### Computed volume per atom and density: crystals that contain chromium

Using ABINIT 10.8.3 with PBEsol, we computed volume per atom and density for 6 crystals that contain chromium. The values follow. The mean atomic mass is not a calculated result but follows from the formula.

```
crystal    structure  volume per atom (Å³)  mean atomic mass (u)  density (g/cm³)
CrB2        fluorite                  9.97                    25              4.1
CrN          WC type                  7.81                    33              7.0
CrB2          P6/mmm                  7.41                    25              5.5
CrIr3     Cu3Au type                 13.50                   157             19.3
CrN        CsCl type                  7.59                    33              7.2
CrN      zinc blende                 10.21                    33              5.4
```

Where the density is higher, the mean atomic mass is usually higher too. Compared with CrN (zinc blende), CrB2 (P6/mmm) has a higher density (5.5 g/cm³, 5.4 g/cm³) and still a lower mean atomic mass (25 u, 33 u). Density is the mean atomic mass divided by the volume per atom. With the mass in u and the volume in Å³, multiplying by 1.6605 gives g/cm³. Values of density run from 4.1 g/cm³ (CrB2 (fluorite)) up to 19.3 g/cm³ (CrIr3).